**How crystals of space group C2/m compare in net spin moment per atom, density of states near the Fermi level and degree of spin polarisation near the Fermi level**

Using SIESTA and LDA, we calculated the net spin moment per atom, density of states near the Fermi level and degree of spin polarisation near the Fermi level for 10 crystals of space group C2/m, and the table shows the results. For the geometry, an earlier relaxation with PBE was used.

| crystal | net moment per atom (μB) | DOS within 0.2 eV of the Fermi level (states/eV per atom) | degree of spin polarisation (%) |
|---|---|---|---|
| Ni2Pt | 0.530 | 1.748 | 67.2 |
| Co2Ru | 0.712 | 1.645 | 11.1 |
| Ni2Au | 0.353 | 1.620 | 74.8 |
| Co2Rh | 1.248 | 1.546 | 27.2 |
| Fe3Ni5Pt2 | 1.192 | 1.159 | 66.1 |
| FePt3 | 0.952 | 1.138 | 27.3 |
| Co2Pd | 1.260 | 1.109 | 73.8 |
| FePd3 | 1.009 | 0.987 | 63.2 |
| CoCu2Ag | 0.380 | 0.975 | 64.1 |
| FeAu3 | 0.778 | 0.786 | 66.2 |

No crystal in the table exceeds the density of states near the Fermi level of Ni2Pt, at 1.748 states/eV per atom, and none falls below that of FeAu3, at 0.786 states/eV per atom. In this table, net spin moment per atom and density of states near the Fermi level show no clear connection.